# Maximum atomic spin moment and gap between filled and empty levels of point defects in crystals that contain antimony

The table lists the maximum atomic spin moment and gap between filled and empty levels of 13 point defects in crystals that contain antimony, calculated with HSE06 in VASP 6.6.1. Crystal structures come from a prior relaxation with r2SCAN.

```
crystal	crystal structure	defect	max. spin moment of an atom (μB)	gap between filled and empty levels (eV)
MnSbS2Br	C2/m	25% Cr	4.6	1.653
GaAlSb2	I-42d	Ti-doped, cell of 40 atoms	1.0	1.405
Mg2InSbN4	Pmn2_1	Au-doped, cell of 32 atoms	0.3	0.984
Ba2BiSbCl2O4	Amm2	Cl vacancy (4-fold site), cell of 29 atoms	0.1	0.761
Al2In2Sb3As	Pmm2	25% Ti	0.9	0.712
BiSbO4	Cmmm	N-doped, cell of 24 atoms	0.3	0.538
Al2SbAs	P3m1	As-on-Al antisite (site 6 of 6), cell of 48 atoms	0.0	0.364
GaBSb2	P-4m2	B interstitial, cell of 33 atoms	0.1	0.347
ScPtSb	half-Heusler	Fe-doped, cell of 24 atoms	2.4	0.228
AlIn5Sb2P4	P3m1	S-doped, cell of 36 atoms	0.2	0.205
GaSb	zinc blende	Ni-doped, cell of 32 atoms	0.9	0.000
CuSbS2	Pnma	Mn-doped, cell of 32 atoms	4.4	0.000
GeSb2Te4	–	12.5% Pb, sheet	0.1	0.000
```

The maximum atomic spin moment is largest for MnSbS2Br with 25% Cr (4.6 μB) and smallest for the As-on-Al antisite in Al2SbAs (0.0 μB). There is no evident relation between gap between filled and empty levels and maximum atomic spin moment in these data.